### Calculated lattice parameter a, elastic constant C12 and density of crystals of space group P3m1 that contain bromine

For each of 6 crystals of space group P3m1 that contain bromine, the table records the lattice parameter a, elastic constant C12 and density as calculated with optB88-vdW in CP2K 2026.2.

\begin{tabular}{lrrr}
\hline
crystal & a (Å) & C12 (GPa) & density (g/cm³) \\
\hline
CdIBr & 4.192 & 18.01 & 5.3 \\
Ge3I5Br & 4.271 & 12.85 & 4.7 \\
SnIBr & 4.488 & 10.35 & 4.7 \\
GeIBr & 4.187 & 12.78 & 4.6 \\
BaIBr & 5.054 & 11.16 & 4.2 \\
SrIBr & 4.658 & 9.51 & 4.0 \\
\hline
\end{tabular}

Crystals with a higher density tend to have a higher elastic constant C12 as well, although the relation is not strict. The tendency does not hold for SnIBr and GeIBr. With a density of 4.7 g/cm³, SnIBr exceeds GeIBr (4.6 g/cm³), while its elastic constant C12 of 10.35 GPa is lower than the 12.78 GPa of GeIBr. Of the crystals listed, CdIBr has the highest elastic constant C12, at 18.01 GPa, and SrIBr the lowest, at 9.51 GPa.